## Elastic constant C11 and product of resistivity and mean free path of crystals of three elements

We calculated the elastic constant C11 and product of resistivity and mean free path of 8 crystals of three elements with PBEsol. The calculations were run in the unnamed plane-wave code. The results are in the table.

```
crystal   structure  C11 (GPa)  resistivity × mean free path (×10⁻¹⁶ Ω m²)
NbRuMo2       F-43m      412.7                                        8.12
TaCuRu2     Heusler      306.9                                        6.40
TiAlCu         I4mm      182.5                                       12.44
Ag2AuPd       P-6m2      210.7                                        9.63
Hf2Al3Ir       R-3m      279.7                                       14.41
Sc2SeS         R-3m      160.0                                       16.03
CuAg2Ru        P3m1      278.4                                        8.37
Ti2RuMo     Heusler      348.0                                        5.86
```

Crystals with a higher elastic constant C11 mostly have a smaller product of resistivity and mean free path. This is a trend, not a strict rule. Compare Hf2Al3Ir with Ag2AuPd. The elastic constant C11 is higher for Hf2Al3Ir (279.7 GPa) than for Ag2AuPd (210.7 GPa). But the product of resistivity and mean free path of Hf2Al3Ir (14.41 ×10⁻¹⁶ Ω m²) is larger than that of Ag2AuPd (9.63 ×10⁻¹⁶ Ω m²). NbRuMo2 has the highest elastic constant C11 in the table, at 412.7 GPa. Sc2SeS has the lowest elastic constant C11, at 160.0 GPa.